The formation energy and density of 14 crystals of space group F222 were computed with UPET, using PET-OMat-S, and are shown in the following table.

```
crystal       formation energy (eV/atom)  density (g/cm³)
ZrNbSi4                            −0.53             5.24
SnPb                                0.08             8.78
ScTaGe4                            −0.33             8.27
TiAl4W                             −0.14             5.91
TiNbSi4                            −0.55             4.83
ScTaGa2As2                         −0.38             8.25
HfNbSi4                            −0.50             6.88
VNiSi2Ge2                          −0.01             6.25
TiVSi2Ge2                          −0.37             5.75
Mg2ZnCd2Ni                         −0.12             5.99
TiNiSi4                            −0.21             4.55
NbMoSi2Ge2                         −0.32             7.15
Hf3Co4Ni2Si6                       −0.74             8.73
ZrVSi4                             −0.43             4.77
```

In this table, the formation energy and the density show no clear relation. No crystal in the table exceeds the density of SnPb, which is 8.78 g/cm³, and none falls below that of TiNiSi4, which is 4.55 g/cm³.